Minimum optical phonon frequency and mean nearest-neighbour distance: crystals of space group R3m

Below are 12 crystals of space group R3m, each with its minimum optical phonon frequency and mean nearest-neighbour distance as calculated with SevenNet-0 in SevenNet 0.13.0.

| crystal | min. optical phonon at Γ (cm⁻¹) | mean nearest-neighbour distance (Å) |
|---|---|---|
| Al2O3 | 210.8 | 1.88 |
| ScAlO3 | 201.3 | 1.93 |
| Ga2O3 | 116.3 | 1.97 |
| SrZr2PbO6 | -131.3 | 2.16 |
| Sc2Al3In2N7 | 64.0 | 2.17 |
| Hf3TiC3N | 75.4 | 2.25 |
| Co2NiRuSi8 | 41.1 | 2.33 |
| V2GeSn | 66.4 | 2.43 |
| MgZnCd2S4 | 37.9 | 2.45 |
| Zn5Te4Se | 27.8 | 2.62 |
| In7Ni4Sb | 35.4 | 2.66 |
| MgZnCd3Te5 | 21.4 | 2.80 |

The mean nearest-neighbour distance ranges from 1.88 Å for Al2O3 up to 2.80 Å for MgZnCd3Te5. Crystals with a higher minimum optical phonon frequency mostly have a smaller mean nearest-neighbour distance. SrZr2PbO6 and V2GeSn are one counterexample. The minimum optical phonon frequency of V2GeSn (66.4 cm⁻¹) is higher than that of SrZr2PbO6 (-131.3 cm⁻¹), but the mean nearest-neighbour distance of V2GeSn (2.43 Å) is larger than that of SrZr2PbO6 (2.16 Å). One thing to read off this table: a negative frequency here is an imaginary frequency written with a minus sign. Where one appears, the structure is not stable in this form.